The table lists 10 copper-doped crystals with their maximum gap near the Fermi level and change in volume per atom. All values were calculated with r2SCAN in the unnamed plane-wave code.

<table>
<tr><th>crystal</th><th>crystal structure</th><th>defect</th><th>max. gap near the Fermi level (eV)</th><th>change in volume (%)</th></tr>
<tr><td>LiNbO3</td><td>R3c</td><td>Cu-doped, cell of 40 atoms</td><td>1.623</td><td>0.8</td></tr>
<tr><td>SiC</td><td>wurtzite</td><td>Cu-doped, cell of 72 atoms</td><td>1.540</td><td>0.5</td></tr>
<tr><td>Hf3N4</td><td>I-43d</td><td>Cu-doped, cell of 28 atoms</td><td>1.043</td><td>0.1</td></tr>
<tr><td>MgTi2O5</td><td>Cmcm</td><td>Cu-doped, cell of 48 atoms</td><td>1.260</td><td>0.1</td></tr>
<tr><td>TiO2</td><td>I4_1/amd</td><td>Cu-doped, cell of 54 atoms</td><td>1.627</td><td>−0.3</td></tr>
<tr><td>MgZnSe2</td><td>P3m1</td><td>Cu-doped, cell of 36 atoms</td><td>1.904</td><td>−0.4</td></tr>
<tr><td>Zn2CdTe3</td><td>P6_3mc</td><td>Cu-doped, cell of 36 atoms</td><td>1.215</td><td>−0.9</td></tr>
<tr><td>BaSi2</td><td>Pnma</td><td>Cu-doped, cell of 24 atoms</td><td>0.257</td><td>−1.0</td></tr>
<tr><td>NaZnAs</td><td>P4/nmm</td><td>Cu-doped, cell of 24 atoms</td><td>0.901</td><td>−1.4</td></tr>
<tr><td>Ta2O5</td><td>C2/c</td><td>Cu-doped, cell of 42 atoms</td><td>3.283</td><td>−1.8</td></tr>
</table>

The change in volume per atom says little about the maximum gap near the Fermi level here. The two do not follow each other in any clear way.